The following table holds calculated band gap and net spin moment per atom for 9 crystals that contain oxygen. The calculations used r2SCAN and were run in VASP. The structures entering these calculations are those obtained earlier by relaxation with PBE.

```
crystal            structure  band gap (eV)  net moment per atom (μB)
MnO2                    Pnma           1.65                       0.0
LaCrO3      cubic perovskite           1.26                       0.6
TaFeGePbO6             F-43m           0.94                       0.5
NbCrO4                 I-4m2           0.47                       0.5
V2Mn2O7                 C2/m           0.43                       0.9
TiAl3O6                   R3           0.00                       0.1
FeRuSb2O6               C2/m           0.00                       0.6
Sr3Ru2O7              I4/mmm           0.00                       0.3
La2MgCrO6                R-3           0.00                       0.2
```

The net spin moment per atom does not follow the band gap in any recognisable way within this table.